For 7 crystals of space group P3, the density, formation energy and mean nearest-neighbour distance were calculated with MACE-MPA-0 using MACE. The results are collected in the following table. The mean atomic mass is not a product of the calculations. It is fixed by the chemical formula.

| crystal | mean atomic mass (u) | density (g/cm³) | formation energy (eV/atom) | mean nearest-neighbour distance (Å) |
|---|---|---|---|---|
| Ta3NbV2N6 | 68.5 | 10.59 | -0.96 | 2.030 |
| Cr3Ag2TeSe4S2 | 73.3 | 6.30 | -0.33 | 2.465 |
| Na2SnBiAsS6 | 58.3 | 3.92 | -0.55 | 2.549 |
| KNaTeO3 | 39.6 | 3.57 | -1.62 | 2.121 |
| Si3Sn | 50.7 | 3.53 | 0.09 | 2.435 |
| Na6S5O | 26.2 | 1.92 | -0.92 | 2.294 |
| Na2PClO8 | 20.0 | 1.33 | -1.22 | 1.619 |

Crystals with a larger mean nearest-neighbour distance tend to have a higher formation energy as well. Na2SnBiAsS6 and Si3Sn run against this tendency. Na2SnBiAsS6 has the larger mean nearest-neighbour distance of the two (2.549 Å against 2.435 Å), yet its formation energy is lower (-0.55 eV/atom against 0.09 eV/atom). The formation energy ranges from -1.62 eV/atom for KNaTeO3 to 0.09 eV/atom for Si3Sn.